# Crystals of space group Cm: band gaps

Using VASP with G0W0@PBE, the band gaps were calculated for 9 crystals of space group Cm. The table below shows what came out. The atomic positions and cell shapes come from an earlier relaxation with r2SCAN. The column with the mean atomic mass is different from the others, because it depends only on the formula and not on any calculation.

```json
[
  {"crystal": "Tl3AsSeS2", "mean atomic mass (u)": 118.7, "band gap (eV)": 1.51},
  {"crystal": "In3AsP2", "mean atomic mass (u)": 80.2, "band gap (eV)": 0.77},
  {"crystal": "AlGa3As3P", "mean atomic mass (u)": 61.5, "band gap (eV)": 1.77},
  {"crystal": "Si3Ge5", "mean atomic mass (u)": 55.9, "band gap (eV)": 0.72},
  {"crystal": "MgZn3O4", "mean atomic mass (u)": 35.6, "band gap (eV)": 2.72},
  {"crystal": "Y2SiGeO7", "mean atomic mass (u)": 35.5, "band gap (eV)": 6.64},
  {"crystal": "KPTeH2O3", "mean atomic mass (u)": 31.0, "band gap (eV)": 5.38},
  {"crystal": "Mg2SiSnO6", "mean atomic mass (u)": 29.1, "band gap (eV)": 4.53},
  {"crystal": "KPH2SeO3", "mean atomic mass (u)": 24.9, "band gap (eV)": 6.54}
]
```

The crystal with the largest band gap is Y2SiGeO7 (6.64 eV), and the one with the smallest band gap is Si3Ge5 (0.72 eV). There is a tendency in the table: where the band gap is larger, the mean atomic mass is usually lower. It is a tendency, not a strict law, so some crystals may not follow it.

One exception is given by Tl3AsSeS2 and Si3Ge5, with values of band gap of 1.51 eV and 0.72 eV and values of mean atomic mass of 118.7 u and 55.9 u. Here the crystal with the larger band gap, Tl3AsSeS2, has the higher mean atomic mass. If we pick out the 5 crystals that contain oxygen, their mean band gap comes to 5.16 eV. The others have a mean band gap of 1.19 eV.